Table of band gaps for crystals that contain tin

We look at 18 crystals that contain tin in this table. The band gaps were calculated with HSE06@PBE, using GPAW 26.7.0. The structures used here come from an earlier relaxation with PBEsol. No calculation is behind the mean atomic mass. You can read it off the formula.

| crystal | structure | band gap (eV) | mean atomic mass (u) |
|---|---|---|---|
| Si2GeSnO8 | P-1 | 4.404 | 31 |
| Ge2SnC3 | Cm | 2.170 | 50 |
| MgZn2SnO4 | P1 | 1.930 | 42 |
| SnSiO4 | Pnc2 | 4.296 | 35 |
| PbSnS2 | R-3m | 0.000 | 98 |
| Sn2Sb2O7 | P2_1/c | 2.493 | 54 |
| Cs2BaSnI6 | P4/m | 2.131 | 128 |
| Ge2SnN4 | R3m | 2.118 | 46 |
| ZnSn2F6 | Immm | 4.075 | 46 |
| SnSiO4 | Pmmm | 3.657 | 35 |
| Si2SnS3O3 | P1 | 3.102 | 35 |
| HfSn2O6 | P-3m1 | 2.934 | 57 |
| Si3SnO8 | Fmm2 | 5.386 | 28 |
| KYSn2O6 | I-42m | 3.487 | 46 |
| ZnSnO3 | R-3 | 3.282 | 46 |
| Ag2SiSnCO7 | P2_1/m | 3.437 | 41 |
| HfSnPb2O6 | I4mm | 3.492 | 81 |
| Sn2P2O7 | P2_1/c | 4.224 | 37 |

The mean atomic mass and the band gap mostly move in opposite directions here. Where the mean atomic mass is higher, the band gap is usually smaller. Compare HfSnPb2O6 with MgZn2SnO4. The mean atomic mass is 81 u for HfSnPb2O6 and 42 u for MgZn2SnO4. By the tendency, you would expect the opposite of what we find: the band gap of HfSnPb2O6 is larger, 3.492 eV against 1.930 eV. Among the crystals that contain oxygen, 13 in all, the mean band gap is 3.548 eV. Among the others it is 2.099 eV.